Here you find 8 point defects in crystals that contain lanthanum with their maximum gap near the Fermi level and maximum atomic spin moment, each calculated with PBEsol in VASP 6.6.1. You start from structures that were already relaxed with PBE.

| crystal | crystal structure | defect | max. gap near the Fermi level (eV) | max. spin moment of an atom (μB) |
|---|---|---|---|---|
| LaTaO4 | Cmc2_1 | N-doped, cell of 24 atoms | 2.114 | 0.5 |
| LaPO4 | I4_1/amd | Cl-doped, cell of 36 atoms | 2.160 | 0.3 |
| Ba2LaTaO6 | R-3 | 16.7% N | 2.198 | 0.5 |
| LaCl3 | P6_3/m | S-doped, cell of 24 atoms | 2.506 | 0.5 |
| La4Ti3O12 | R-3 | Hf-doped, cell of 38 atoms | 2.595 | 0.3 |
| LaYNb2O8 | C2 | Nb vacancy (site 2 of 2), cell of 23 atoms | 3.071 | 0.9 |
| La2YAlO6 | R-3 | 8.33% N | 3.111 | 0.5 |
| LaYAl2O6 | R32 | Al vacancy, cell of 39 atoms | 4.400 | 0.4 |

If you sort by maximum gap near the Fermi level, the maximum atomic spin moments come out with no clear pattern. Split the table into the 3 crystals that contain yttrium and the rest. The mean maximum gap near the Fermi level is 3.527 eV in the first group and 2.315 eV in the second.